Below are lattice parameter a, effective electron mass and effective hole mass for 10 crystals of space group P3m1 that contain selenium, as obtained from calculations with r2SCAN in the unnamed plane-wave code. Unlike the other columns, the mean atomic mass does not come from the calculations but from the formula.

| crystal | a (Å) | electron mass (mₑ) | mean atomic mass (u) | hole mass (mₑ) |
|---|---|---|---|---|
| NaLiTeSe | 4.6479 | 0.261 | 59 | 0.5 |
| Cd2PbSe3 | 4.3669 | 0.244 | 111 | 1.0 |
| Mg3Zn3SeS5 | 3.9369 | 0.221 | 42 | 0.5 |
| Mg3Cd3SeS5 | 4.1097 | 0.218 | 54 | 0.5 |
| Zn2BeSe2S | 3.8255 | 0.182 | 55 | 0.4 |
| Zn3Te2Se | 4.2242 | 0.130 | 88 | 0.2 |
| Zn4TeSe3 | 4.0818 | 0.126 | 78 | 0.3 |
| Zn3HgSe2S2 | 3.9695 | 0.125 | 77 | 0.3 |
| Mg3Hg3SeS5 | 4.1273 | 0.122 | 76 | 0.3 |
| ZnCd5Te4Se2 | 4.4781 | 0.099 | 108 | 0.3 |

The effective electron mass ranges from 0.099 mₑ for ZnCd5Te4Se2 to 0.261 mₑ for NaLiTeSe. Effective hole mass and effective electron mass tend to move together here. Crystals with a larger effective hole mass mostly show a larger effective electron mass. Compared with Zn3Te2Se, Mg3Hg3SeS5 has a larger effective hole mass (0.3 mₑ against 0.2 mₑ) but a smaller effective electron mass (0.122 mₑ against 0.130 mₑ), contrary to the tendency. Replacing one element by the next member of its group lowers the effective electron mass at each step: Mg3Zn3SeS5 0.221 mₑ, Mg3Cd3SeS5 0.218 mₑ, Mg3Hg3SeS5 0.122 mₑ. Of the crystals listed, 6 contain zinc. Their mean effective electron mass is 0.147 mₑ, against 0.211 mₑ for the others.